Listed below are 9 films that contain silicon with their work function, mean nearest-neighbour distance and surface energy, all calculated with PBE in the unnamed code.

```
crystal         crystal structure    film  work function (eV)  mean nearest-neighbour distance (Å)  surface energy (J/m²)
CaSiGe(11-20)                 R3m   5.9 Å                3.57                                2.635                    0.8
TiTaSi4(110)                 C2/m   6.9 Å                3.66                                2.483                    1.8
TiSiGe(001)                  C2/c  10.9 Å                3.92                                2.567                    1.7
Ta6SiC5(100)                 C2/m   4.9 Å                4.08                                2.178                    3.2
TaWSi2Ge2(100)               C2/m  16.4 Å                4.26                                2.654                    1.7
Ni2SiGe(010)               Pmc2_1  11.5 Å                4.37                                2.305                    1.9
Si3GeC2(100)                I-4m2   8.2 Å                4.48                                1.961                    1.1
Ni2Si(110)           antifluorite   5.6 Å                4.71                                2.263                    1.5
WSi3C4(11-20)                P3m1   7.8 Å                4.79                                1.860                    2.3
```

WSi3C4(11-20) has the largest work function in the table, at 4.79 eV, and CaSiGe(11-20) the smallest, at 3.57 eV. Across the table, work function mostly falls as mean nearest-neighbour distance increases, so a larger mean nearest-neighbour distance tends to mean a smaller work function. For TaWSi2Ge2(100) (mean nearest-neighbour distance 2.654 Å, work function 4.26 eV) and TiTaSi4(110) (mean nearest-neighbour distance 2.483 Å, work function 3.66 eV), the tendency fails: the larger mean nearest-neighbour distance belongs to TaWSi2Ge2(100), yet its work function is larger. Of the entries, 3 contain carbon. Their mean work function is 4.45 eV, against 4.08 eV for the remainder.